Below, 9 crystals of space group P3m1 that contain nitrogen with their refractive index and longitudinal speed of sound, each value calculated at the PBEsol level in the unnamed code.

| crystal | long-wavelength refractive index | longitudinal speed of sound (km/s) |
|---|---|---|
| ScAl5N6 | 2.3 | 9.6 |
| Al2GaN3 | 2.2 | 9.1 |
| ScAlN2 | 2.4 | 8.6 |
| GaAlN2 | 2.3 | 8.5 |
| Sc3Ga2InN6 | 3.1 | 7.7 |
| TiZnN2 | 3.5 | 7.2 |
| YScGaN3 | 3.1 | 7.2 |
| ZrZnN2 | 3.0 | 7.0 |
| YGaN2 | 2.7 | 5.8 |

As longitudinal speed of sound goes up, refractive index mostly goes down: entries with a higher longitudinal speed of sound usually show a lower refractive index. Compare Sc3Ga2InN6 with YGaN2: longitudinal speed of sound 7.7 km/s against 5.8 km/s, so Sc3Ga2InN6 has the higher longitudinal speed of sound. Its refractive index, 3.1, is still higher than the 2.7 of YGaN2. The refractive index of TiZnN2 is the highest in the set (3.5), and that of Al2GaN3 is the lowest (2.2). For the 4 entries that contain aluminium, the average refractive index comes to 2.3, and for the remainder to 3.1.